### Volume per atom, minimum optical phonon frequency and formation energy of crystals of space group Fm-3m

I ran SevenNet-0 calculations in SevenNet 0.13.0 for 10 crystals of space group Fm-3m. The table gives the resulting volume per atom, minimum optical phonon frequency and formation energy for each of them.

| crystal | volume per atom (Å³) | min. optical phonon at Γ (cm⁻¹) | formation energy (eV/atom) |
|---|---|---|---|
| YAl3 | 19.1 | 187.1 | −0.2624 |
| HfFeIr6 | 14.8 | 35.8 | −0.3561 |
| RbK2BiI6 | 54.7 | −28.5 | −1.1267 |
| Tl3PBr6 | 35.9 | −46.6 | −0.6434 |
| Rb2TeBrF6 | 24.3 | −86.9 | −2.0838 |
| K3CeF6 | 22.5 | −92.8 | −3.1798 |
| Na3CeF6 | 18.0 | −132.5 | −3.0324 |
| La2HfFeS6 | 20.5 | −152.9 | −1.4125 |
| TiAlBi2O6 | 11.9 | −204.6 | −2.0117 |
| BaTi2SnO6 | 12.7 | −225.8 | −2.6691 |

On the whole, formation energy rises with minimum optical phonon frequency in this table, though not in every case. Among the exceptions I count K3CeF6 and TiAlBi2O6. Here the crystal with the higher minimum optical phonon frequency, K3CeF6 (−92.8 cm⁻¹ against −204.6 cm⁻¹), has the lower formation energy (−3.1798 eV/atom against −2.0117 eV/atom). Rb2TeBrF6 and La2HfFeS6 likewise go against the trend. I get −86.9 cm⁻¹ and −152.9 cm⁻¹ for the minimum optical phonon frequency of Rb2TeBrF6 and La2HfFeS6, so Rb2TeBrF6 has the higher minimum optical phonon frequency. Its formation energy, however, is lower: −2.0838 eV/atom for Rb2TeBrF6 and −1.4125 eV/atom for La2HfFeS6. No crystal in the table has a minimum optical phonon frequency above that of YAl3 (187.1 cm⁻¹) or below that of BaTi2SnO6 (−225.8 cm⁻¹). A word on reading the phonon frequencies below: any negative value is really an imaginary frequency shown with a minus sign. Such a frequency means that the structure is not stable in this form.